Using r2SCAN+rVV10 in VASP, we calculated the maximum atomic spin moment and maximum gap near the Fermi level of 6 point defects in crystals that contain arsenic, and the results are listed below. For the record, PBEsol was used to relax the crystal structures before these values were calculated.

```
crystal   crystal structure                                                                 defect  max. spin moment of an atom (μB)  max. gap near the Fermi level (eV)
Al2AsP                  R3m  P vacancy, +1.2% biaxial strain in the (0001) plane, cell of 27 atoms                               0.1                               1.077
K4ZnAsP                 R3m                                             Li-doped, cell of 28 atoms                               0.2                               1.070
B3SbAs2                P3m1                             As vacancy (site 1 of 2), cell of 23 atoms                               0.3                               1.014
NaAsF6                  R-3                                             Si-doped, cell of 32 atoms                               0.2                               5.841
KCrAs2S7                 C2                                             Br-doped, cell of 33 atoms                               2.9                               0.394
CdAs2O6               P-31m                                           As vacancy, cell of 26 atoms                               0.6                               0.927
```

On the whole, maximum atomic spin moment and maximum gap near the Fermi level pull in opposite directions here: where the maximum atomic spin moment is larger, the maximum gap near the Fermi level is usually smaller. Counterexample: Si-doped NaAsF6, maximum atomic spin moment 0.2 μB, maximum gap near the Fermi level 5.841 eV, against the P vacancy in Al2AsP, maximum atomic spin moment 0.1 μB, maximum gap near the Fermi level 1.077 eV. The maximum atomic spin moment is larger for Si-doped NaAsF6, the maximum gap near the Fermi level larger. At the top end of the maximum atomic spin moment range sits Br-doped KCrAs2S7 with 2.9 μB, and at the bottom end sits the P vacancy in Al2AsP with 0.1 μB.